For each of 10 crystals of space group P3m1 that contain sulfur, the lattice parameter a and minimum direct gap were calculated using r2SCAN as implemented in the unnamed plane-wave code, and the results are collected in the following table.

| crystal | a (Å) | minimum direct gap (eV) |
|---|---|---|
| Mg3SeS2 | 4.075 | 3.4 |
| Mg2Zn2SeS3 | 3.951 | 2.4 |
| Mg3TeSeS | 4.257 | 2.0 |
| Zn2Pb2SeS3 | 3.979 | 1.4 |
| Cd4Se3S | 4.295 | 1.1 |
| Zn4TeSe2S | 4.034 | 0.9 |
| Pb6Te2Se3S | 4.428 | 0.7 |
| Zn6TeSeS4 | 3.929 | 0.7 |
| Zn2Cd2TeSe2S | 4.183 | 0.3 |
| CdHg2S3 | 4.183 | 0.2 |

Across the table, the minimum direct gap is largest for Mg3SeS2 (3.4 eV) and smallest for CdHg2S3 (0.2 eV). Within this set, the minimum direct gap shows no systematic dependence on the lattice parameter a. Of the crystals listed, 3 contain magnesium. Their minimum direct gap averages 2.6 eV, whereas the remaining crystals average 0.8 eV.